Here are the calculated minimum direct gap, density and formation energy of 8 crystals of space group Cm. Method: PBE, run in VASP.

| crystal | minimum direct gap (eV) | density (g/cm³) | formation energy (eV/atom) |
|---|---|---|---|
| RbAgAu6S4 | 1.015 | 7.52 | -0.14 |
| Al2GaIn3N6 | 0.801 | 5.71 | -0.43 |
| ZnCd2Se2S | 0.780 | 5.04 | -0.65 |
| AlGa6As5P2 | 0.708 | 4.58 | -0.38 |
| Al8GaInAs10 | 1.190 | 3.96 | -0.44 |
| AlGa3S6 | 1.203 | 3.62 | -0.68 |
| MgSiO3 | 1.252 | 3.12 | -2.49 |
| Mg2SeS | 2.772 | 2.66 | -1.33 |

The highest formation energy is found for RbAgAu6S4 (-0.14 eV/atom), the lowest formation energy for MgSiO3 (-2.49 eV/atom). Crystals with a higher density mostly have a higher formation energy as well. The trend fails for Al2GaIn3N6 and AlGa6As5P2. Al2GaIn3N6 has the higher density of the two, 5.71 g/cm³ against 4.58 g/cm³. Still, its formation energy is lower, at -0.43 eV/atom against -0.38 eV/atom. For the 4 crystals that contain gallium, the formation energy averages -0.48 eV/atom. The remaining crystals average -1.15 eV/atom.